# Density, lattice parameter a and band gap across crystals with the cubic perovskite structure that contain oxygen

We ran TM in VASP on 7 crystals with the cubic perovskite structure that contain oxygen. What came out is the density, lattice parameter a and band gap you see in the table.

| crystal | density (g/cm³) | a (Å) | band gap (eV) |
|---|---|---|---|
| LuCuO3 | 9.093 | 3.740 | 0.00 |
| SmAuO3 | 9.672 | 4.079 | 0.00 |
| SmCuO3 | 7.971 | 3.793 | 0.00 |
| ZrGeO3 | 5.066 | 4.110 | 1.36 |
| HfGeO3 | 7.379 | 4.068 | 1.45 |
| GeSnO3 | 6.091 | 4.026 | 1.75 |
| GeSiO3 | 5.391 | 3.578 | 2.40 |

Which crystal has the highest density? That's SmAuO3, at 9.672 g/cm³. The lowest belongs to ZrGeO3, at 5.066 g/cm³. Put the band gap next to the density. Mostly, when one goes up, the other goes down. Here's an exception. The band gap of GeSnO3, 1.75 eV, is larger than the 1.36 eV of ZrGeO3. Even so, the density of GeSnO3 is higher: 6.091 g/cm³, where ZrGeO3 has 5.066 g/cm³. Mean density: 5.982 g/cm³ for the 4 crystals that contain germanium, 8.912 g/cm³ for the others.